### Crystals of space group P-1: refractive index, lattice parameter b and lattice parameter c

r2SCAN calculations in the unnamed code give the refractive index, lattice parameter b and lattice parameter c of the 7 crystals of space group P-1 listed here.

| crystal | long-wavelength refractive index | b (Å) | c (Å) |
|---|---|---|---|
| NbAsO4 | 2.199 | 7.596 | 8.23 |
| NbBiO4 | 2.396 | 7.651 | 7.97 |
| NbAlO4 | 2.037 | 7.496 | 7.90 |
| CsKTl2O2 | 2.131 | 7.407 | 7.42 |
| Na3Y3Se2S4 | 2.224 | 6.976 | 7.12 |
| KLi3PbO4 | 1.892 | 5.934 | 6.94 |
| NaLi3PbO4 | 1.943 | 6.250 | 6.37 |

As a rule, where the lattice parameter b is larger, the refractive index is higher too. Compare NbAlO4 with Na3Y3Se2S4: lattice parameter b 7.496 Å against 6.976 Å, refractive index 2.037 against 2.224. The lattice parameter b of NbAlO4 is larger, and still its refractive index is lower. NbBiO4 has the highest refractive index, 2.396, and KLi3PbO4 the lowest, 1.892.